Calculated formation energy and mean nearest-neighbour distance of crystals of space group R3m

Calculations with MACE-MPA-0 in MACE supply the formation energy and mean nearest-neighbour distance of 9 crystals of space group R3m, and these values make up the table below. It should be kept in mind that the mean atomic mass follows from the formula alone and is not a computed result.

```json
[
  {"crystal": "Mg2TeSe", "formation energy (eV/atom)": -1.059, "mean nearest-neighbour distance (Å)": 2.6602, "mean atomic mass (u)": 64},
  {"crystal": "Zr2Hf2N3", "formation energy (eV/atom)": -1.517, "mean nearest-neighbour distance (Å)": 2.2700, "mean atomic mass (u)": 83},
  {"crystal": "Si6PbC7", "formation energy (eV/atom)": 0.052, "mean nearest-neighbour distance (Å)": 1.9298, "mean atomic mass (u)": 33},
  {"crystal": "GaB3SbP3", "formation energy (eV/atom)": 0.007, "mean nearest-neighbour distance (Å)": 2.0843, "mean atomic mass (u)": 40},
  {"crystal": "CaZr2PbO6", "formation energy (eV/atom)": -2.936, "mean nearest-neighbour distance (Å)": 2.1211, "mean atomic mass (u)": 53},
  {"crystal": "MgAlIn3CdO8", "formation energy (eV/atom)": -2.028, "mean nearest-neighbour distance (Å)": 2.0484, "mean atomic mass (u)": 45},
  {"crystal": "Si7Ge7SnC", "formation energy (eV/atom)": 0.142, "mean nearest-neighbour distance (Å)": 2.2825, "mean atomic mass (u)": 52},
  {"crystal": "Al3CuAg", "formation energy (eV/atom)": -0.021, "mean nearest-neighbour distance (Å)": 2.6898, "mean atomic mass (u)": 50},
  {"crystal": "MgAl2O4", "formation energy (eV/atom)": -3.082, "mean nearest-neighbour distance (Å)": 1.8796, "mean atomic mass (u)": 20}
]
```

A general tendency may be observed here: the larger the mean nearest-neighbour distance, the higher, as a rule, the mean atomic mass. One exception is Al3CuAg. Its mean nearest-neighbour distance of 2.6898 Å exceeds the 2.2700 Å of Zr2Hf2N3, while its mean atomic mass, at 50 u, is lower than that of Zr2Hf2N3, at 83 u.

The mean nearest-neighbour distance is largest for Al3CuAg, which reaches 2.6898 Å, and smallest for MgAl2O4, which has 1.8796 Å. Although the mean nearest-neighbour distance of Zr2Hf2N3, 2.2700 Å, is close to that of Si7Ge7SnC, 2.2825 Å, their mean atomic masses differ clearly: 83 u against 52 u.